The table gives calculated values of the mean nearest-neighbour distances for 7 crystals of three elements. The calculations were done in VASP 6.6.1 with r2SCAN. It should be said that the mean atomic mass is taken from the formula and not from the calculations.

```
crystal           mean nearest-neighbour distance (Å)  mean atomic mass (u)
Si3GeO8 (P-4)                                   1.627                  23.7
SiSn3O8 (P-4m2)                                 1.783                  42.7
PbTiO3 (I4/m)                                   1.919                  60.6
Ga2InP3 (P6_3mc)                                2.392                  57.9
Nb3Al7Ru2 (Fmmm)                                2.728                  55.8
Ag2AuSb (P-6m2)                                 2.908                 133.6
MgInBi (P4/nmm)                                 3.076                 116.0
```

Crystals with a higher mean atomic mass mostly have a larger mean nearest-neighbour distance as well, although this is a tendency and not a strict rule. An exception is PbTiO3: its mean atomic mass is higher than that of Nb3Al7Ru2 (60.6 u against 55.8 u), yet its mean nearest-neighbour distance is smaller (1.919 Å against 2.728 Å). MgInBi has the largest mean nearest-neighbour distance in the table (3.076 Å), while the smallest mean nearest-neighbour distance belongs to Si3GeO8 (1.627 Å).